For 7 crystals that contain indium, we calculated the formation energy, volume per atom and band gap with LDA in SIESTA 5.4.2, and the results are gathered in the table below. Unlike the other columns, the mean atomic mass needs no calculation of the crystal. The formula fixes it.

| crystal | formation energy (eV/atom) | volume per atom (Å³) | band gap (eV) | mean atomic mass (u) |
|---|---|---|---|---|
| LiInBi7SbTe14 (Pm) | -0.27 | 31.3 | 0.0 | 145.5 |
| LiInBi4Sb4Te14 (P2/m) | -0.24 | 30.8 | 0.0 | 134.6 |
| In4BSb3As2 (R3m) | 0.09 | 28.2 | 0.0 | 98.5 |
| InAgS2 (I-42d) | -0.55 | 23.4 | 0.3 | 71.7 |
| AlInP2 (Pmc2_1) | -0.40 | 22.5 | 1.4 | 50.9 |
| InCdPS (R3m) | -0.45 | 24.6 | 0.8 | 72.6 |
| Al2Ga3InN6 (P3m1) | -1.10 | 11.5 | 1.1 | 38.5 |

The mean band gap is 0.0 eV among the 3 crystals that contain antimony and 0.9 eV among the rest. There is a general tendency for the mean atomic mass to be lower in crystals whose band gap is larger. An exception appears with AlInP2 and Al2Ga3InN6. The mean atomic mass of AlInP2 is higher (50.9 u, against 38.5 u for Al2Ga3InN6), even though AlInP2 has the larger band gap (1.4 eV, against 1.1 eV).

It is worth remembering that not all crystals considered here are known to be makeable. Calculations of this kind cannot settle that, and some exist only on paper.